**Calculated values: band gaps of crystals that contain titanium**

In the following table, 10 crystals that contain titanium are compared by their band gaps, as calculated with LDA in ABINIT 10.8.3. The crystal structures were relaxed beforehand with PBEsol. Unlike the other columns, the mean atomic mass is derived from the formula rather than from the calculations.

| crystal | band gap (eV) | mean atomic mass (u) |
|---|---|---|
| TiO2 (Pbcn) | 2.627 | 26.62 |
| Zr2TiSiO8 (Cmm2) | 2.138 | 32.20 |
| Ca2TiSnO6 (I4/m) | 3.128 | 34.27 |
| ZrHfTi2O8 (P1) | 2.869 | 41.12 |
| TiNbCN (P3m1) | 0.000 | 41.70 |
| TiSeO (half-Heusler) | 0.000 | 47.61 |
| ZrTiPb2O6 (R3m) | 2.564 | 64.95 |
| TiRu (CsCl type) | 0.000 | 74.47 |
| TiNbRu6 (P4/mmm) | 0.000 | 93.40 |
| TiBi (NiAs type) | 0.000 | 128.42 |

A higher mean atomic mass tends to go with a smaller band gap, although the relation is not strict. Compared with TiO2, Ca2TiSnO6 has a higher mean atomic mass (34.27 u versus 26.62 u) but a larger band gap (3.128 eV versus 2.627 eV), contrary to the general pattern. Taken as a group, the 6 crystals that contain oxygen average 2.221 eV in band gap. The others average 0.000 eV.